This entry records outward shift of the neighbours, maximum shift of a host atom and defect formation energy for 8 aluminium vacancies. None of the values are measured: each comes from a PET-OMAD-S calculation in UPET 0.3.1.

```
crystal	crystal structure	defect	mean outward shift of neighbours (Å)	max. shift of a host atom (Å)	defect formation energy (eV)
AlSb	–	Al vacancy, sheet, cell of 35 atoms	-0.18	0.29	0.14
AlAs	rock salt	Al vacancy, cell of 53 atoms	0.04	0.05	1.53
Al11Ga	Amm2	Al vacancy (site 7 of 8), cell of 35 atoms	-0.04	0.06	0.62
BaAl4	I4/mmm	Al vacancy (5-fold site), cell of 44 atoms	-0.15	0.17	1.09
Al4RhRu3	Im-3m	Al vacancy, cell of 31 atoms	-0.01	0.02	4.51
Al5Ni3	C2/m	Al vacancy (next to 7 Al and 5 Ni), cell of 31 atoms	-0.04	0.76	1.44
Ti4Nb3Al9	P4/mmm	Al vacancy (next to 8 Al and 4 Ti), cell of 31 atoms	-0.01	0.04	1.47
TiTaAl6	Cmmm	Al vacancy (site 3 of 3), cell of 31 atoms	-0.02	0.04	2.00
```

Of the crystals listed, the Al vacancy in AlAs has the largest outward shift of the neighbours, at 0.04 Å, whilst the Al vacancy in AlSb has the smallest, at -0.18 Å. There is a general tendency in the table for a higher defect formation energy to go with a larger outward shift of the neighbours, although it does not hold for every pair. Compare the Al vacancy in Al4RhRu3 and the Al vacancy in AlAs. Although the Al vacancy in Al4RhRu3 has the higher defect formation energy (4.51 eV, with 1.53 eV for the Al vacancy in AlAs), its outward shift of the neighbours is smaller, at -0.01 Å against 0.04 Å. Neutral defects throughout. The energies assume atoms are exchanged with the pure elements.